# Minimum direct gaps of crystals of space group C2

The table lists the minimum direct gaps of 12 crystals of space group C2, calculated with PBEsol in GPAW. Relaxation of the structures was done earlier with PBE, not with the method used here. The mean atomic mass is not a calculated result but follows from the formula.

```
crystal    minimum direct gap (eV)  mean atomic mass (u)
SiO2                         5.691                  20.0
LaScSi2O7                    4.732                  32.0
LuScSi2O7                    4.648                  35.3
ScB3O6                       4.457                  17.3
Si2GeCO8                     4.423                  22.4
AlGaN2O8                     4.218                  21.1
B3BiO6                       4.160                  33.7
TiSi2CO8                     3.857                  20.3
Li2HfWO6                     3.459                  47.2
SiSn2CO8                     2.455                  33.8
In2AsPO8                     2.355                  38.6
CdHg2Te3                     0.756                 149.4
```

The minimum direct gap ranges from 0.756 eV for CdHg2Te3 to 5.691 eV for SiO2. A larger minimum direct gap tends to go with a lower mean atomic mass. LuScSi2O7 goes against this: its minimum direct gap is larger than that of TiSi2CO8 (4.648 eV against 3.857 eV), yet its mean atomic mass is higher (35.3 u against 20.3 u).